### Maximum zone-centre phonon frequency without LO shift and lattice parameter a of crystals with the rutile structure

Listed below are the maximum zone-centre phonon frequency without LO shift and lattice parameter a of 12 crystals with the rutile structure. All values were obtained from PBEsol calculations in VASP.

| crystal | max. phonon at Γ, no LO shift (cm⁻¹) | a (Å) |
|---|---|---|
| CaCl2 | 248.4 | 6.3466 |
| ThO2 | 661.2 | 5.2286 |
| OsS2 | 520.1 | 5.2867 |
| PbS2 | 296.9 | 6.2817 |
| MgC2 | 1932.3 | 3.9222 |
| SiS2 | 519.6 | 5.5626 |
| WO2 | 741.9 | 4.9667 |
| NbO2 | 662.5 | 4.9185 |
| PbBr2 | 149.3 | 7.0498 |
| VF2 | 471.0 | 4.7329 |
| MgBr2 | 278.8 | 6.3410 |
| CeO2 | 639.3 | 5.0738 |

The lattice parameter a ranges from 3.9222 Å for MgC2 to 7.0498 Å for PbBr2. In general, the maximum zone-centre phonon frequency without LO shift is lower where the lattice parameter a is larger. An exception is ThO2: its lattice parameter a is larger than that of VF2 (5.2286 Å against 4.7329 Å), yet its maximum zone-centre phonon frequency without LO shift is higher (661.2 cm⁻¹ against 471.0 cm⁻¹).